Calculated minimum direct gap and electron affinity of films with (11-20) faces

Calculations with LDA in VASP provide the minimum direct gap and electron affinity of the 8 films with (11-20) faces gathered in the table below.

<table>
<tr><th>crystal</th><th>crystal structure</th><th>film</th><th>minimum direct gap (eV)</th><th>electron affinity (eV)</th></tr>
<tr><td>YAlO3(11-20)</td><td>P3m1</td><td>6.6 Å</td><td>3.267</td><td>1.76</td></tr>
<tr><td>RbLiO(11-20)</td><td>P6_3/mmc</td><td>5.1 Å</td><td>1.321</td><td>1.76</td></tr>
<tr><td>SnC(11-20)</td><td>wurtzite</td><td>7.1 Å, H-capped</td><td>2.714</td><td>2.28</td></tr>
<tr><td>HgCdTe2(11-20)</td><td>P3m1</td><td>4.5 Å</td><td>1.885</td><td>3.62</td></tr>
<tr><td>GaSb(11-20)</td><td>wurtzite</td><td>10.7 Å</td><td>1.012</td><td>4.08</td></tr>
<tr><td>InCuPI(11-20)</td><td>R3m</td><td>14.5 Å</td><td>0.824</td><td>4.27</td></tr>
<tr><td>InN(11-20)</td><td>wurtzite</td><td>3.5 Å</td><td>1.221</td><td>4.68</td></tr>
<tr><td>GaInN2(11-20)</td><td>P3m1</td><td>8.3 Å</td><td>0.786</td><td>4.88</td></tr>
</table>

A tendency can be seen between the two properties, in that a larger electron affinity usually comes with a smaller minimum direct gap. A departure from this tendency is seen for SnC(11-20) and RbLiO(11-20). Of the two, SnC(11-20) has the larger electron affinity, 2.28 eV compared with 1.76 eV, whereas its minimum direct gap, 2.714 eV, is larger than the 1.321 eV of RbLiO(11-20). The 3 crystals that contain indium have a mean minimum direct gap of 0.944 eV, whereas the others average 2.040 eV.